## Calculation of distance to the site's neighbours and change in volume per atom for point defects in crystals that contain strontium

For 10 point defects in crystals that contain strontium, the distance to the site's neighbours and change in volume per atom were calculated with PET-OMat-S using UPET 0.3.1, and the values are given below.

| crystal | crystal structure | defect | mean distance to neighbours (Å) | change in volume (%) |
|---|---|---|---|---|
| SrWO4 | I4_1/a | 10% Lu | 2.39 | -2.55 |
| Sr2Al7In | C222 | 25% Ba | 3.58 | 1.52 |
| SrAl4 | I4/mmm | Cs-doped, cell of 25 atoms | 3.55 | 2.45 |
| SrRu2O6 | P-31m | Mn-doped, cell of 27 atoms | 1.93 | -0.84 |
| Sr2TiGeO6 | Fm-3m | Cl-doped, cell of 40 atoms | 2.49 | 8.36 |
| BaSrZn2Ge2 | P-6m2 | Y-doped, cell of 24 atoms | 3.41 | -3.90 |
| BaSrZr2O6 | Imm2 | 8.33% Cl | 2.53 | 5.62 |
| SrSnO3 | Imma | 4.17% S | 2.40 | 3.16 |
| SrSi6N8 | Imm2 | C-doped, cell of 30 atoms | 1.77 | 0.85 |
| SrFeO2 | P4/mmm | 12.5% P | 2.30 | 13.05 |

Of all entries, Sr2Al7In with 25% Ba has the largest distance to the site's neighbours, at 3.58 Å, while C-doped SrSi6N8 has the smallest, at 1.77 Å. No clear relation between the change in volume per atom and the distance to the site's neighbours is seen in this table.